Crystals of two elements, calculated density and mean nearest-neighbour distance

Below are the density and mean nearest-neighbour distance of 16 crystals of two elements, as calculated using PET-OMat-S in UPET 0.3.1. Mean atomic mass is included for reference. It is set by the formula and is not a calculated quantity.

```
crystal           density (g/cm³)  mean atomic mass (u)  mean nearest-neighbour distance (Å)
LaTl (CsCl type)            8.976                 171.6                               3.4537
HoBi (rock salt)            9.888                 187.0                               3.1547
Ag3Sn (Pmmn)                9.435                 110.6                               2.9790
Al3Ag (C2/m)                4.637                  47.2                               2.8403
TaW2 (CdI2 type)           18.131                 182.9                               2.7813
VPd3 (I4/mmm)              10.513                  92.6                               2.7384
ZrSi2 (Fddd)                4.872                  49.1                               2.6635
CuIr (P4/mmm)              15.892                 127.9                               2.6555
TaGe (I4_1md)              11.661                 126.8                               2.6471
Ta2Ni3 (P4/nmm)            13.010                 107.6                               2.5915
AlRh (WC type)              7.597                  64.9                               2.5696
Ni3Ru (Pmmn)                9.903                  69.3                               2.5304
FeCo6 (R-3m)                8.833                  58.5                               2.4810
Be12Pt (I4/mmm)             4.596                  23.3                               2.1490
Cr2O3 (R-3c)                4.901                  30.4                               2.0087
MoO3 (P2_1/c)               4.248                  36.0                               1.7608
```

The highest density belongs to TaW2 (18.131 g/cm³) and the lowest to MoO3 (4.248 g/cm³). Crystals whose density is higher mostly show a higher mean atomic mass as well.

Compare VPd3 with LaTl: density 10.513 g/cm³ against 8.976 g/cm³, mean atomic mass 92.6 u against 171.6 u. Here the higher density comes with a lower mean atomic mass, contrary to the tendency. The lower density of LaTl follows from the space its atoms occupy. Its volume per atom is 31.753 Å³, against 14.618 Å³ for VPd3, which outweighs the higher mean atomic mass. A similar density does not guarantee a similar mean atomic mass. LaTl (8.976 g/cm³) and FeCo6 (8.833 g/cm³) have mean atomic masses of 171.6 u and 58.5 u respectively.